The table below lists the density and lattice parameter a of 16 crystals of space group Pmmm that contain silicon, all calculated with LDA in GPAW 26.7.0.

| crystal | density (g/cm³) | a (Å) |
|---|---|---|
| ZrTi3Si4 | 4.919 | 3.6409 |
| Ti3NbSi2Ge2 | 6.132 | 3.5776 |
| Si3GeO8 | 4.843 | 2.7277 |
| Ti3TaSi2Ge2 | 7.364 | 3.5799 |
| ZrWSi2 | 8.920 | 3.4538 |
| Ti3TaSi4 | 6.403 | 3.5257 |
| Cd3SiTe | 7.035 | 2.9993 |
| Hg3SiTe | 10.577 | 3.0658 |
| TiTaSi2 | 8.148 | 3.5124 |
| Ti3NbSi4 | 5.115 | 3.5239 |
| TiNbSi2 | 5.627 | 3.5142 |
| Mg3SiTe | 2.962 | 4.2274 |
| Zn3SiTe | 5.769 | 3.8067 |
| Ti3VSi2Ge2 | 5.823 | 3.5198 |
| TiSi3O8 | 4.287 | 2.7223 |
| Si3SnO8 | 5.210 | 2.8027 |

We see no clear link between the density and the lattice parameter a among these crystals. Along Zn3SiTe 3.8067 Å, Cd3SiTe 2.9993 Å, Hg3SiTe 3.0658 Å, where a single element moves down its group, the lattice parameter a follows no steady direction. With densities of 4.919 g/cm³ and 4.843 g/cm³, ZrTi3Si4 and Si3GeO8 are nearly alike in this respect, yet the lattice parameter a of ZrTi3Si4 is 3.6409 Å and that of Si3GeO8 is 2.7277 Å. Taking only the 3 crystals that contain oxygen, we get a mean lattice parameter a of 2.7509 Å. The other crystals give 3.5344 Å.

Since LDA usually underestimates volumes a little, the densities obtained from it are usually slightly higher than measured.